For each of 7 crystals of space group R-3c that contain tin, the workflow calculated the lattice parameter c and minimum optical phonon frequency with PBEsol, using the unnamed plane-wave code. The results are collected in the following table.

```
crystal,c (Å),min. optical phonon at Γ (cm⁻¹)
SrSnO3,13.853,-28.8
AgAu2Sn3,16.648,37.7
Au2PdSn3,16.780,42.2
NiAu2Sn3,16.221,44.3
CuAu2Sn3,15.981,44.8
CuPd2Sn3,15.974,53.4
Ni2CuSn3,15.006,81.2
```

Sorting the table by minimum optical phonon frequency does not bring the lattice parameter c into any recognisable order. Of the crystals in the table, Ni2CuSn3 has the highest minimum optical phonon frequency, at 81.2 cm⁻¹, and SrSnO3 the lowest minimum optical phonon frequency, at -28.8 cm⁻¹. If the crystals that contain copper are taken separately, their 3 values of minimum optical phonon frequency average 59.8 cm⁻¹, whereas the others average 23.9 cm⁻¹.

The phonon frequencies are tabulated with imaginary values shown as negative, and a structure with any such value is not stable in the form that was calculated.